This table holds the transverse speed of sound and minimum optical phonon frequency for 10 crystals of space group Cmm2. None of it is measured: the numbers were computed with PET-OMat-S, using UPET.

```
crystal,transverse speed of sound (km/s),min. optical phonon at Γ (cm⁻¹)
Co7Cu,3.041,128
TaWMo2Si8,4.425,117
TaNb2VO8,3.516,88
TiTa2NbO8,3.446,78
NbW2Mo3,2.883,67
Mg3Zn3Cd2S8,2.583,58
KEuZn5Pd5,2.151,48
Mg3Zn3Cd2Se8,2.096,47
KEuCu5Pd5,2.266,43
Mg3Zn3Cd2Te8,1.794,37
```

On the whole, the minimum optical phonon frequency goes up as the transverse speed of sound goes up. Expect some exceptions. Take TaNb2VO8 (transverse speed of sound 3.516 km/s, minimum optical phonon frequency 88 cm⁻¹) and Co7Cu (transverse speed of sound 3.041 km/s, minimum optical phonon frequency 128 cm⁻¹). The first has the higher transverse speed of sound, but its minimum optical phonon frequency is lower, which goes against the trend. Keep in mind that these calculations say nothing about whether every one of these crystals can actually be made. Some exist only on paper.